Calculated density of states near the Fermi level and maximum atomic spin moment of films that contain iron

The following values of density of states near the Fermi level and maximum atomic spin moment were computed for 6 films that contain iron. All calculations were performed with AM05 in SIESTA.

| crystal | crystal structure | film | DOS within 0.2 eV of the Fermi level (states/eV per atom) | max. spin moment of an atom (μB) |
|---|---|---|---|---|
| Mn2Fe4Ni3(10-10) | – | 10 Å, Mn at the surface | 1.2 | 3.816 |
| FeNi(110) | P4/mmm | 5.2 Å | 1.0 | 2.912 |
| FeNi2SiGe2(110) | – | 8 Å, Fe at the surface | 0.6 | 2.874 |
| Fe2Ni(10-10) | – | 10 Å, Fe at the surface | 1.1 | 2.868 |
| Fe4Ni3Ru2(10-10) | – | 10 Å, Ru at the surface | 1.4 | 2.560 |
| VFe(110) | CsCl type | 8.0 Å | 1.0 | 0.352 |

For the crystals listed here, the maximum atomic spin moment cannot be predicted from the density of states near the Fermi level in any clear way. The largest maximum atomic spin moment in the table is found for Mn2Fe4Ni3(10-10), at 3.816 μB, and the smallest maximum atomic spin moment for VFe(110), at 0.352 μB.